Calculated minimum direct gap, lattice parameter a and density of crystals of space group R3m that contain phosphorus

The table below lists the minimum direct gap, lattice parameter a and density of 18 crystals of space group R3m that contain phosphorus, as calculated with PBE+D3(BJ) in CP2K.

| crystal | minimum direct gap (eV) | a (Å) | density (g/cm³) |
|---|---|---|---|
| Al5As3P2 | 2.165 | 3.951 | 3.21 |
| GaAlP2 | 1.897 | 3.858 | 3.24 |
| AlBPN | 1.796 | 3.153 | 3.02 |
| AlGa3P4 | 1.755 | 3.860 | 3.67 |
| AlBP2 | 1.603 | 3.497 | 2.64 |
| AlInP2 | 1.562 | 4.011 | 3.70 |
| Ga3InP4 | 0.974 | 3.936 | 4.29 |
| Ga2AsP | 0.874 | 3.941 | 4.70 |
| Al2Ga3As4P | 0.870 | 3.988 | 4.39 |
| AlGa2In2P5 | 0.850 | 3.985 | 4.07 |
| LuAgPF | 0.848 | 4.130 | 8.35 |
| AlGaIn2P4 | 0.835 | 4.017 | 4.06 |
| AlInAsP | 0.697 | 4.079 | 4.24 |
| InBSbP | 0.691 | 3.926 | 5.28 |
| GaInP2 | 0.622 | 4.015 | 4.45 |
| Al2SbP | 0.411 | 4.092 | 3.52 |
| Al5Sb3AsP | 0.362 | 4.185 | 3.87 |
| In4AsP3 | 0.178 | 4.218 | 4.90 |

Al5As3P2 stands at the upper end of the range, with a minimum direct gap of 2.165 eV, and In4AsP3 at the lower end, with 0.178 eV. The table shows a broad inverse tendency: where the minimum direct gap is larger, the lattice parameter a is usually smaller. One departure concerns AlInP2 and InBSbP. With a minimum direct gap of 1.562 eV, AlInP2 exceeds InBSbP (0.691 eV), while its lattice parameter a, at 4.011 Å, is larger than that of InBSbP, at 3.926 Å. Calculations such as these do not indicate whether all of the crystals can be made. Certain of them exist solely on paper.